Table of densities of states near the Fermi level for crystals of space group P4/mmm

The table lists the densities of states near the Fermi level of 16 crystals of space group P4/mmm, calculated with PBEsol in SIESTA. The geometries used here came from an earlier relaxation with PBE. The mean atomic mass followed directly from the chemical formula.

| crystal | DOS within 0.2 eV of the Fermi level (states/eV per atom) | mean atomic mass (u) |
|---|---|---|
| ZnInPt6 | 0.862 | 168.8 |
| La2AlCoO6 | 0.391 | 46.0 |
| TiNb3Ru4 | 1.130 | 91.4 |
| TiTaCo6 | 1.143 | 72.8 |
| Sr2TiNbO6 | 0.197 | 41.2 |
| NbAlCo2 | 0.755 | 59.4 |
| ZnAlPt6 | 0.758 | 157.9 |
| ZnPt6Si | 0.654 | 158.0 |
| Ca2TiNbO6 | 0.194 | 31.7 |
| Sr2NbBiO6 | 0.122 | 57.3 |
| Ba2TiNbO6 | 0.207 | 51.1 |
| La2TiVO6 | 0.461 | 47.3 |
| TiGa5Co | 0.418 | 65.1 |
| CaV2PbO6 | 0.330 | 44.5 |
| NbAlRu2 | 0.309 | 80.5 |
| Co6WMo | 0.810 | 79.2 |

Of all entries, the density of states near the Fermi level was highest for TiTaCo6 (1.143 states/eV per atom) and lowest for Sr2NbBiO6 (0.122 states/eV per atom). A higher density of states near the Fermi level tended to go with a higher mean atomic mass. TiTaCo6 and ZnPt6Si went against this. TiTaCo6 had the higher density of states near the Fermi level, 1.143 states/eV per atom against 0.654 states/eV per atom, but its mean atomic mass, 72.8 u, was lower than the 158.0 u of ZnPt6Si. Averaged over the 7 crystals that contain oxygen, the density of states near the Fermi level was 0.272 states/eV per atom, compared with 0.760 states/eV per atom for the others.